# Electronic permittivity, shear modulus and elastic constant C44 of crystals that contain bismuth: calculated values

Below are calculated values of electronic permittivity, shear modulus and elastic constant C44 for 9 crystals that contain bismuth. All calculations used PBE+D3(BJ) in VASP 6.6.1.

```
crystal	structure	electronic relative permittivity	shear modulus (GPa)	C44 (GPa)
BiF5	I4/m	2.7	15.0	10
BiSbBr6	R3	5.1	5.8	5
BiSbI3Cl3	P3	5.5	5.6	3
BiClO	P4/nmm	6.2	31.5	26
BiBrO	P4/nmm	6.7	25.6	21
BiI3	P-31m	6.8	6.1	4
BiSbI6	R3	7.2	7.0	6
Bi2IBrO2	P4mm	7.3	23.6	17
BiIO	P4/nmm	8.0	22.1	15
```

As a rule, the shear modulus is higher for the crystals whose elastic constant C44 is higher. The tendency does not hold for BiSbBr6 and BiI3. Although BiSbBr6 has the higher elastic constant C44, 5 GPa against 4 GPa, its shear modulus of 5.8 GPa is lower than the 6.1 GPa of BiI3. The 4 crystals that contain oxygen have a mean shear modulus of 25.7 GPa. The others average 7.9 GPa. The series BiClO 31.5 GPa, BiBrO 25.6 GPa, BiIO 22.1 GPa replaces one element by the next one down its group. The shear modulus decreases at every step. The extremes of shear modulus are 31.5 GPa for BiClO and 5.6 GPa for BiSbI3Cl3.